## Calculated density, mean nearest-neighbour distance and formation energy for crystals of space group R3m

Here we give calculated density, mean nearest-neighbour distance and formation energy for 9 crystals of space group R3m. All values come from MACE-MPA-0 runs in MACE 0.3.16.

\begin{tabular}{lrrr}
\hline
crystal & density (g/cm³) & mean nearest-neighbour distance (Å) & formation energy (eV/atom) \\
\hline
SiSn2C & 5.45 & 2.148 & 0.4856 \\
Si5C3 & 2.99 & 1.888 & 0.2019 \\
Ga4As2PN & 4.92 & 2.266 & -0.2129 \\
Pb4TeSeS2 & 7.62 & 3.078 & -0.5106 \\
Ti4C3 & 4.60 & 2.099 & -0.7862 \\
NaCuBrCl & 3.52 & 2.567 & -1.0062 \\
NaVS2 & 3.16 & 2.546 & -1.0072 \\
Y2Sc2GaN5 & 5.45 & 2.295 & -1.4182 \\
ScGaO3 & 4.52 & 2.049 & -2.6115 \\
\hline
\end{tabular}

No clear link between mean nearest-neighbour distance and formation energy appears in these data. In this set, the formation energy is highest for SiSn2C (0.4856 eV/atom) and lowest for ScGaO3 (-2.6115 eV/atom).

Calculations of this kind do not show whether all of these crystals can be made, and some exist only on paper.